## Mean nearest-neighbour distance and lattice parameter c of crystals of the CdI2 type

The following values of mean nearest-neighbour distance and lattice parameter c were obtained by calculation for 6 crystals of the CdI2 type. All calculations used PBE as implemented in GPAW 26.7.0.

```
crystal  mean nearest-neighbour distance (Å)  c (Å)
Al2Cu                                  2.581   6.26
Mg2Co                                  2.657   6.84
LiAu2                                  2.712   6.88
Al2In                                  2.926   7.54
Al2Tl                                  2.957   7.70
CaSi2                                  2.618   4.96
```

The largest mean nearest-neighbour distance in the table is that of Al2Tl, at 2.957 Å, and the smallest is that of Al2Cu, at 2.581 Å. The data show that a larger lattice parameter c is usually found alongside a larger mean nearest-neighbour distance. Against the tendency, CaSi2 shows a larger mean nearest-neighbour distance than Al2Cu (2.618 Å against 2.581 Å) together with a smaller lattice parameter c (4.96 Å against 6.26 Å).